This table gives calculated minimum direct gap, surface energy and electron affinity for 13 films with (100) faces. The method is r2SCAN, and the calculations were done in VASP.

```
crystal          crystal structure    film  minimum direct gap (eV)  surface energy (J/m²)  electron affinity (eV)
Ba2SnPbO6(100)                I4/m  11.8 Å                    0.697                  1.092                    5.56
Cs2PdI6(100)                I4/mmm  13.8 Å                    0.725                  0.129                    5.44
CsAuBr3(100)                I4/mmm   3.8 Å                    0.735                  0.145                    5.16
GaInAg2Se4(100)                I-4   9.0 Å                    1.040                  0.618                    4.94
GaAlAs2(100)                Pmn2_1  10.1 Å                    1.127                  0.798                    4.28
CsRbO2(100)                   Imm2   4.2 Å                    1.471                  0.348                    0.52
SnPb2Se3(100)               I4/mmm   4.3 Å                    1.662                  0.192                    3.32
Sr2GaSbO6(100)                I4/m   8.3 Å                    1.665                  1.403                    4.55
KAuS(100)                     Cmcm   9.4 Å                    2.398                  0.234                    2.02
MgTaNbO6(100)              P-42_1m   4.7 Å                    3.572                  1.132                    4.78
HfO2(100)                     C2/m  12.6 Å                    4.205                  1.875                    1.85
Li2GeO3(100)                Cmc2_1   4.8 Å                    4.421                  0.686                    1.92
KHF2(100)                   I4/mcm   8.4 Å                    7.742                  0.296                    0.85
```

The minimum direct gap ranges from 0.697 eV for Ba2SnPbO6(100) to 7.742 eV for KHF2(100). Where the electron affinity is larger, the minimum direct gap is mostly smaller.

Compare MgTaNbO6(100) with CsRbO2(100). With 4.78 eV against 0.52 eV, MgTaNbO6(100) has the larger electron affinity. Its minimum direct gap, however, is larger, at 3.572 eV against 1.471 eV. Splitting the table helps here. The 3 crystals that contain caesium have a mean minimum direct gap of 0.977 eV, the others one of 2.853 eV.